Crystals of space group P4/nmm, calculated volume per atom, Poisson's ratio and longitudinal speed of sound

For 6 crystals of space group P4/nmm, volume per atom, Poisson's ratio and longitudinal speed of sound were calculated with PBE using CP2K and are tabulated below.

| crystal | volume per atom (Å³) | Poisson's ratio | longitudinal speed of sound (km/s) |
|---|---|---|---|
| ZrSiSe | 18.683 | 0.21 | 5.0 |
| LaHS | 18.247 | 0.27 | 5.1 |
| WSiAs | 15.663 | 0.29 | 5.2 |
| ZrSeO | 15.272 | 0.27 | 6.0 |
| SrCaH4 | 15.251 | 0.21 | 5.6 |
| WO3 | 14.046 | 0.25 | 6.3 |

Where the longitudinal speed of sound is higher, the volume per atom is mostly smaller. ZrSeO is an exception: its longitudinal speed of sound is higher than that of SrCaH4 (6.0 km/s against 5.6 km/s), yet its volume per atom is larger (15.272 Å³ against 15.251 Å³). At 18.683 Å³, the volume per atom of ZrSiSe is the largest volume per atom in the table. At 14.046 Å³, that of WO3 is the smallest volume per atom.